Silver-doped crystals: maximum atomic spin moment and gap between filled and empty levels

The table below lists the maximum atomic spin moment and gap between filled and empty levels of 6 silver-doped crystals. All values were calculated with r2SCAN in the unnamed plane-wave code.

| crystal | crystal structure | defect | max. spin moment of an atom (μB) | gap between filled and empty levels (eV) |
|---|---|---|---|---|
| Al2O3 | R-3c | Ag-doped, cell of 70 atoms | 0.8 | 1.155 |
| Cd2SnO4 | Pbam | Ag-doped, cell of 28 atoms | 0.4 | 0.529 |
| SiO2 | Ibam | Ag-doped, cell of 54 atoms | 0.2 | 0.438 |
| MgTa2O6 | P4_2/mnm | Ag-doped, cell of 36 atoms | 0.5 | 0.000 |
| MgWO4 | P2/c | Ag-doped, cell of 24 atoms | 0.5 | 0.000 |
| InN | zinc blende | Ag-doped, cell of 32 atoms | 0.4 | 0.000 |

I looked for a link between gap between filled and empty levels and maximum atomic spin moment but found none that was clear in these data.